### Table of band gap and effective electron mass: crystals of space group R3m

Here we compare 13 crystals of space group R3m by their band gap and effective electron mass. The values are not measured but calculated, with PBEsol in Quantum ESPRESSO. All structures had first been relaxed with PBE, and the calculations were then done on them. Unlike the other columns, the mean atomic mass was not calculated but taken from the formula.

```
crystal    band gap (eV)  electron mass (mₑ)  mean atomic mass (u)
Si9Ge5              0.38               0.263                  44.0
Zn5Te3Se2           0.41               0.068                  86.8
Al4SbAs3            0.54               0.092                  56.8
Zn4HgS5             0.71               0.121                  62.2
InBN2               0.75               0.151                  38.4
Al4AsP3             1.22               0.321                  34.5
Al5As3P2            1.28               0.320                  42.2
Zn4CdS5             1.36               0.149                  53.4
AlInO3              1.94               0.251                  38.0
KIO3                2.51               0.456                  42.8
K2ZrAlBO6           3.35               0.506                  27.6
LiCNO               4.66               0.695                  12.2
KClO3               5.16               1.402                  24.5
```

As a rule, though not always, the crystals whose effective electron mass is larger are those whose mean atomic mass is lower. An exception is KIO3: its effective electron mass is larger than that of AlInO3 (0.456 mₑ against 0.251 mₑ), yet its mean atomic mass is higher (42.8 u against 38.0 u). Averaged over the 3 crystals that contain potassium, the effective electron mass is 0.788 mₑ. Over the remaining crystals it is 0.243 mₑ.

It is worth remembering that PBEsol tends to give band gaps smaller than those found by measurement.